The table below gives the gap between filled and empty levels and defect formation energy of 9 point defects in crystals that contain lithium, calculated with PBEsol in Quantum ESPRESSO 7.5.

```
crystal     crystal structure                                                                              defect  gap between filled and empty levels (eV)  defect formation energy (eV)
Li2TiO3                  Immm                                                        Ti vacancy, cell of 29 atoms                                      0.00                        14.785
Li4GeO4                  Cmcm                                           O vacancy (site 2 of 2), cell of 35 atoms                                      3.12                         4.556
LiMnRhO4                 Imma                                                        Mn vacancy, cell of 27 atoms                                      0.04                         5.759
Li3AlGa2O6               C2/m                                   Ga-on-Li antisite (site 2 of 2), cell of 36 atoms                                      1.48                         5.435
Li2CdSiO4                C2/m  O vacancy (5-fold site), −2.4% biaxial strain in the (001) plane, cell of 23 atoms                                      1.31                         5.219
Li2TaPO6                   R3                                                         P vacancy, cell of 39 atoms                                      0.00                        15.532
LiAlBr4                  Cmmm                                                        Li vacancy, cell of 47 atoms                                      0.00                         3.569
NaLiTaNbO6                 R3                                                 Li-on-Na antisite, cell of 40 atoms                                      3.22                        -0.292
LiNbO3                    R-3                                                        Nb vacancy, cell of 39 atoms                                      0.00                        16.586
```

Compare gap between filled and empty levels and defect formation energy and you find that the larger the gap between filled and empty levels, the lower the defect formation energy, in most but not all cases. The tendency does not hold everywhere. Take the Ga-on-Li antisite in Li3AlGa2O6 and the Li vacancy in LiAlBr4: the Ga-on-Li antisite in Li3AlGa2O6 has the larger gap between filled and empty levels, 1.48 eV against 0.00 eV, but its defect formation energy of 5.435 eV is higher than the 3.569 eV of the Li vacancy in LiAlBr4.

We consider only neutral defects, with energies given for exchange of atoms with the pure elements.